### Mean nearest-neighbour distance, linear thermal expansion coefficient at 300 K and longitudinal speed of sound computed for crystals of space group P4/mmm

The table lists the mean nearest-neighbour distance, linear thermal expansion coefficient at 300 K and longitudinal speed of sound of 9 crystals of space group P4/mmm, calculated with PET-OMAD-S in UPET.

<table>
<tr><th>crystal</th><th>mean nearest-neighbour distance (Å)</th><th>linear thermal expansion at 300 K (×10⁻⁶/K)</th><th>longitudinal speed of sound (km/s)</th></tr>
<tr><td>NbW3</td><td>2.76</td><td>5.1</td><td>4.8</td></tr>
<tr><td>HfTa3C4</td><td>2.22</td><td>5.4</td><td>5.9</td></tr>
<tr><td>ScTiN2</td><td>2.16</td><td>6.6</td><td>9.7</td></tr>
<tr><td>VWSi4</td><td>2.54</td><td>7.7</td><td>7.3</td></tr>
<tr><td>Al2CoRu</td><td>2.52</td><td>8.8</td><td>6.9</td></tr>
<tr><td>NiIrSi4</td><td>2.37</td><td>9.1</td><td>5.8</td></tr>
<tr><td>Sr2TeSe</td><td>3.21</td><td>14.0</td><td>3.7</td></tr>
<tr><td>Mg4GePb</td><td>2.82</td><td>20.4</td><td>4.3</td></tr>
<tr><td>K2BrCl</td><td>3.20</td><td>42.2</td><td>3.4</td></tr>
</table>

The longitudinal speed of sound and the mean nearest-neighbour distance tend to move in opposite directions: a higher longitudinal speed of sound usually comes with a smaller mean nearest-neighbour distance. VWSi4 and HfTa3C4 go against this tendency. VWSi4 has the higher longitudinal speed of sound (7.3 km/s against 5.9 km/s), yet its mean nearest-neighbour distance is larger: 2.54 Å against 2.22 Å.